Calculations with PET-OMAD-S in UPET 0.3.1 provided the elastic constant C12 and elastic constant C11 of 9 crystals of space group P2_13, which are listed in the table below.

| crystal | C12 (GPa) | C11 (GPa) |
|---|---|---|
| Na3PSe3 | 13.78 | 32.83 |
| SnSO | 85.48 | 146.12 |
| PtBiSe | 73.64 | 154.08 |
| NiBiSe | 62.32 | 159.18 |
| IrSbSe | 69.84 | 261.75 |
| CoGe | 127.36 | 266.15 |
| IrSbS | 78.01 | 290.64 |
| AlCo | 111.66 | 294.48 |
| CoSi | 148.87 | 380.36 |

The elastic constant C11 ranges from 32.83 GPa for Na3PSe3 to 380.36 GPa for CoSi. A crystal with a higher elastic constant C11 usually also has a higher elastic constant C12, with some exceptions. The trend does not hold for IrSbSe and SnSO. Although the elastic constant C11 of IrSbSe is higher, at 261.75 GPa compared with 146.12 GPa, its elastic constant C12 is lower: 69.84 GPa against 85.48 GPa. Although the elastic constant C11 of IrSbSe (261.75 GPa) is close to that of CoGe (266.15 GPa), their elastic constant C12 differs clearly: 69.84 GPa against 127.36 GPa. The mean elastic constant C11 is 313.66 GPa among the 3 crystals that contain cobalt and 174.10 GPa among the others.